**Density of states near the Fermi level, net spin moment per atom and density of crystals of space group I4/mmm that contain nickel**

For 11 crystals of space group I4/mmm that contain nickel we calculated the density of states near the Fermi level, net spin moment per atom and density with PBE, using VASP 6.6.1. The results are collected in the table below.

```
crystal   DOS within 0.2 eV of the Fermi level (states/eV per atom)  net moment per atom (μB)  density (g/cm³)
FeNi2                                                           0.8                       1.3            8.597
MnNi4                                                           1.4                       1.1            8.470
Co2NiCu                                                         1.2                       1.0            8.927
InCo2Ni                                                         1.4                       0.8            9.169
NdNi2Ge2                                                        2.0                       0.7            7.897
Ni2Pd                                                           1.6                       0.5            9.927
PrNi2Sb2                                                        1.9                       0.5            8.084
Ni3Cu                                                           1.2                       0.4            8.942
CsNi2Se2                                                        1.1                       0.3            5.781
TmNi2B2C                                                        1.4                       0.2            8.197
TiAl2Ni                                                         1.0                       0.2            4.698
```

No clear relationship between the density and the density of states near the Fermi level is apparent in this table. Of the crystals considered, NdNi2Ge2 has the highest density of states near the Fermi level, at 2.0 states/eV per atom, whereas FeNi2, at 0.8 states/eV per atom, has the lowest.